Calculated density and mean nearest-neighbour distance for crystals of space group P-6m2

The table lists the density and mean nearest-neighbour distance of 14 crystals of space group P-6m2, calculated with PET-OMAD-S in UPET.

| crystal | density (g/cm³) | mean nearest-neighbour distance (Å) |
|---|---|---|
| KSrCO3F | 3.1 | 1.825 |
| CaScGeH | 3.5 | 2.365 |
| Sc5AlN6 | 3.7 | 2.100 |
| Mg4CuAs3 | 3.8 | 2.642 |
| TiBeB | 3.9 | 2.061 |
| AlGaIn2S6 | 4.2 | 2.434 |
| Ti4AlInC2 | 5.2 | 2.306 |
| NbVCN | 6.2 | 2.033 |
| Al6RhIr | 6.7 | 2.677 |
| Nb2CN | 8.0 | 2.233 |
| TaWMoP3 | 10.5 | 2.458 |
| Ta2AsP | 11.9 | 2.538 |
| TaW2N3 | 15.9 | 2.187 |
| Re3N | 19.7 | 2.281 |

Re3N has the highest density in the table (19.7 g/cm³), and KSrCO3F has the lowest density (3.1 g/cm³). Across these crystals, the mean nearest-neighbour distance varies without a clear dependence on the density. Crystals that contain tantalum, 3 in number, average 12.8 g/cm³ in density, compared with 6.2 g/cm³ for the rest.